**Crystals that contain indium compared by volume per atom, elastic constant C12 and elastic constant C11**

Here are 9 crystals that contain indium, each with its volume per atom, elastic constant C12 and elastic constant C11. None of these numbers is measured. They come from MACE-MPA-0 calculations that I ran in MACE.

| crystal | structure | volume per atom (Å³) | C12 (GPa) | C11 (GPa) |
|---|---|---|---|---|
| ScInO3 | cubic perovskite | 13.722 | 54.0 | 255 |
| MnInCu2 | Heusler | 15.145 | 101.8 | 128 |
| Mn3InC | Pm-3m | 12.680 | 88.5 | 246 |
| Zn2GaIn3O8 | R-3m | 12.618 | 98.9 | 222 |
| In5B2Sb7 | R3m | 31.024 | 33.0 | 67 |
| Mg3GaInO6 | R3m | 12.202 | 105.4 | 196 |
| ScAl2InSe6 | R3 | 23.086 | 47.9 | 96 |
| InCuAg2 | P3m1 | 18.269 | 63.8 | 87 |
| In3Te2S | P-3m1 | 28.289 | 24.8 | 58 |

Crystals with a larger volume per atom mostly turn out to have a lower elastic constant C12. The rule does not hold for MnInCu2 compared with Mn3InC. Its volume per atom is larger (15.145 Å³ versus 12.680 Å³), but its elastic constant C12 is higher (101.8 GPa versus 88.5 GPa).